We used MACE with MACE-MPA-0+D3(BJ) to calculate the formation energy and density of 12 crystals that contain tin. The table shows what came out. The mean atomic mass column is simply worked out from each formula.

```
crystal             formation energy (eV/atom)  mean atomic mass (u)  density (g/cm³)
Mg4SiSnO8 (F-43m)                      -2.7197                 26.57             4.17
GeSnO4 (I4_1md)                        -1.8695                 42.56             6.44
GeSnO4 (P-42_1m)                       -1.8751                 42.56             6.47
CaTi2SnO6 (P4/mmm)                     -2.8676                 35.05             4.93
BaAl2SnO6 (R32)                        -2.5381                 40.60             5.93
Mg4HfSnO8 (P2/m)                       -2.8500                 37.32             5.46
SrCaHfSnO6 (F-43m)                     -3.0006                 52.09             6.39
ZnSnO2 (P3m1)                          -1.3075                 54.02             6.01
MgCdSn2O4 (Pm)                         -1.6334                 54.77             5.59
SnSiO4 (I4_1/amd)                      -2.3327                 35.13             5.40
TiCd2SnO6 (R3)                         -2.0377                 48.74             6.41
TiSnPb2O6 (I4mm)                       -2.0644                 67.70             8.53
```

When we compare the mean atomic mass with the density, we see that a higher mean atomic mass usually comes with a higher density. This does not hold for MgCdSn2O4 and GeSnO4 (I4_1md), though: the mean atomic mass of MgCdSn2O4 is higher (54.77 u compared with 42.56 u), yet its density is lower than that of GeSnO4 (I4_1md) (5.59 g/cm³ compared with 6.44 g/cm³). Although MgCdSn2O4 has the heavier atoms, they are spread over more volume, 16.3 Å³ versus 11.0 Å³ for GeSnO4 (I4_1md). That is why MgCdSn2O4 is the less dense of the two. Looking at the density, the two ends are TiSnPb2O6 (8.53 g/cm³) and Mg4SiSnO8 (4.17 g/cm³).